### Calculated minimum optical phonon frequency and effective electron mass for crystals of space group R3m

The table below lists 9 crystals of space group R3m with their minimum optical phonon frequency and effective electron mass, all calculated with PBEsol in Quantum ESPRESSO.

| crystal | min. optical phonon at Γ (cm⁻¹) | electron mass (mₑ) |
|---|---|---|
| BaSrPI | 58.90 | 0.44 |
| Al3Ga2As3P2 | 50.58 | 0.33 |
| Y2GaInN4 | 23.68 | 0.32 |
| Zn3BeSeS3 | 49.98 | 0.18 |
| LiAlSe2 | 52.71 | 0.18 |
| Zn2PI | 46.64 | 0.16 |
| InAlN2 | 139.21 | 0.13 |
| AlGaAsP | 79.82 | 0.12 |
| AlCdSbSe | 40.99 | 0.07 |

Knowing the effective electron mass of a crystal here tells us little about its minimum optical phonon frequency. InAlN2 has the highest minimum optical phonon frequency of the table, 139.21 cm⁻¹. At the other end is Y2GaInN4, with 23.68 cm⁻¹.